This entry collects the transverse speed of sound, bulk modulus and volume per atom of 12 crystals that contain zinc. The values are results of PET-OMat-S calculations performed with UPET.

| crystal | transverse speed of sound (km/s) | bulk modulus (GPa) | volume per atom (Å³) |
|---|---|---|---|
| Mg2ZnHg2Te5 (Cm) | 1.58 | 34.99 | 34.35 |
| ZnAgAuGeTe4 (P2) | 1.59 | 42.97 | 31.21 |
| ZnHg3Se3S (R3m) | 1.55 | 45.51 | 27.90 |
| ZnCuAgSnSe4 (C2) | 1.85 | 50.41 | 25.49 |
| MgZn3Se4 (Cm) | 2.25 | 52.59 | 24.46 |
| Zn2Cd9HgS12 (Cm) | 1.99 | 54.40 | 25.16 |
| Mg3ZnSi2 (Pn-3m) | 3.81 | 57.90 | 20.41 |
| Zn3Al3AsP2S3 (Cm) | 3.42 | 70.69 | 20.98 |
| ZnSiCS (R3m) | 4.70 | 124.51 | 14.24 |
| ZnNi4Pb (P-6m2) | 1.63 | 136.87 | 13.49 |
| TiZnO3 (R-3) | 3.03 | 168.54 | 10.70 |
| ZnNi2Re (Pmmm) | 2.45 | 196.61 | 12.57 |

The volume per atom ranges from 10.70 Å³ for TiZnO3 to 34.35 Å³ for Mg2ZnHg2Te5. A tendency is apparent: the bulk modulus is mostly lower in those crystals where the volume per atom is larger. The tendency does not hold for Zn2Cd9HgS12 and MgZn3Se4. With a volume per atom of 25.16 Å³, Zn2Cd9HgS12 lies above MgZn3Se4 at 24.46 Å³, yet the bulk modulus of Zn2Cd9HgS12 is higher, with 54.40 GPa against 52.59 GPa. A mean volume per atom of 29.14 Å³ is found for the 3 crystals that contain mercury, and one of 19.28 Å³ for all other crystals in the table.